Consider the following 9 crystals of space group Immm. Their lattice parameter c, density of states near the Fermi level and lattice parameter b were calculated using SIESTA 5.4.2 at the PW91 level, and the results are given in the table.

| crystal | c (Å) | DOS within 0.2 eV of the Fermi level (states/eV per atom) | b (Å) |
|---|---|---|---|
| AlMo3 | 8.8609 | 0.776 | 4.4282 |
| Ti2NbN3 | 9.1924 | 0.429 | 4.3237 |
| TaNb2C3 | 9.5239 | 0.339 | 4.4862 |
| HfTa2C3 | 9.6163 | 0.280 | 4.5345 |
| ZrCo2Si6 | 10.1907 | 0.231 | 6.7929 |
| Co2RuSi6 | 11.4487 | 0.488 | 5.6635 |
| Co2PdSi6 | 11.5284 | 0.282 | 5.7101 |
| Co2IrSi6 | 11.5556 | 0.382 | 5.6307 |
| Co2PtSi6 | 11.5848 | 0.272 | 5.6939 |

The density of states near the Fermi level is highest for AlMo3 (0.776 states/eV per atom) and lowest for ZrCo2Si6 (0.231 states/eV per atom). As a general tendency, where the density of states near the Fermi level is higher, the lattice parameter b is smaller. This does not hold for every pair. Although the density of states near the Fermi level of Co2RuSi6 (0.488 states/eV per atom) is higher than that of TaNb2C3 (0.339 states/eV per atom), the lattice parameter b of Co2RuSi6 is larger: 5.6635 Å against 4.4862 Å.